Computed maximum zone-centre phonon frequency without LO shift, shear modulus, density and mean nearest-neighbour distance for a set of crystals that contain tin

Each row of the table corresponds to one of 9 crystals that contain tin and gives its maximum zone-centre phonon frequency without LO shift, shear modulus, density and mean nearest-neighbour distance. The values were calculated with MACE-MPA-0 using MACE.

| crystal | structure | max. phonon at Γ, no LO shift (cm⁻¹) | shear modulus (GPa) | density (g/cm³) | mean nearest-neighbour distance (Å) |
|---|---|---|---|---|---|
| Sn3Te2 | P2_1/m | 116.38 | 8.45 | 6.080 | 3.0834 |
| GaSn11 | Cm | 126.58 | 9.95 | 6.881 | 3.0204 |
| SrInSn | Pnma | 115.54 | 13.95 | 5.682 | 3.1776 |
| ZnCdSn2O4 | Pm | 455.16 | 15.25 | 6.082 | 2.1125 |
| Mg2Sn | antifluorite | 199.16 | 21.94 | 3.575 | 2.9334 |
| ZnIn2SnO6 | R3 | 594.93 | 53.52 | 6.768 | 2.0772 |
| Hf4Cd3SnO12 | Im-3 | 730.63 | 79.86 | 8.631 | 2.1601 |
| Ba3ZrSn2O9 | Cmmm | 685.20 | 82.35 | 6.564 | 2.2609 |
| WSnO4 | P4/mmm | 621.25 | 92.08 | 9.429 | 2.1824 |

Looking at the shear modulus and the maximum zone-centre phonon frequency without LO shift side by side, the two tend to increase together: a higher shear modulus mostly comes with a higher maximum zone-centre phonon frequency without LO shift. Set against Hf4Cd3SnO12, WSnO4 breaks the pattern: with 92.08 GPa its shear modulus is higher than the 79.86 GPa of Hf4Cd3SnO12, but with 621.25 cm⁻¹ its maximum zone-centre phonon frequency without LO shift is lower than the 730.63 cm⁻¹ of Hf4Cd3SnO12. The shear modulus is highest for WSnO4, with 92.08 GPa, and lowest for Sn3Te2, with 8.45 GPa.